# Crystals that contain silicon and their computed Drude plasma energy, basal-plane product of resistivity and mean free path and mean nearest-neighbour distance

For 6 crystals that contain silicon, the following table gives the Drude plasma energy, basal-plane product of resistivity and mean free path and mean nearest-neighbour distance. These values come from calculations with PBEsol, carried out in the unnamed code.

<table>
<tr><th>crystal</th><th>structure</th><th>Drude plasma energy (eV)</th><th>basal-plane product of resistivity and mean free path (×10⁻¹⁶ Ω m²)</th><th>mean nearest-neighbour distance (Å)</th></tr>
<tr><td>TiNiSi4</td><td>R-3m</td><td>3.2</td><td>25.302</td><td>2.3519</td></tr>
<tr><td>LaCu2Si2</td><td>I4/mmm</td><td>4.9</td><td>15.884</td><td>2.5505</td></tr>
<tr><td>ZrTaSi2</td><td>P4/mmm</td><td>4.3</td><td>12.964</td><td>2.5968</td></tr>
<tr><td>MoSiGe</td><td>I4mm</td><td>2.3</td><td>62.060</td><td>2.6128</td></tr>
<tr><td>TaSiGe</td><td>P4/nmm</td><td>5.5</td><td>12.312</td><td>2.6937</td></tr>
<tr><td>SrSi2</td><td>R-3m</td><td>2.3</td><td>43.550</td><td>2.6964</td></tr>
</table>

As a tendency, the crystals whose basal-plane product of resistivity and mean free path is larger show a lower Drude plasma energy, even if a few do not fit. Compare LaCu2Si2 with ZrTaSi2: LaCu2Si2 has the larger basal-plane product of resistivity and mean free path, 15.884 ×10⁻¹⁶ Ω m² against 12.964 ×10⁻¹⁶ Ω m², while its Drude plasma energy of 4.9 eV is higher than the 4.3 eV of ZrTaSi2.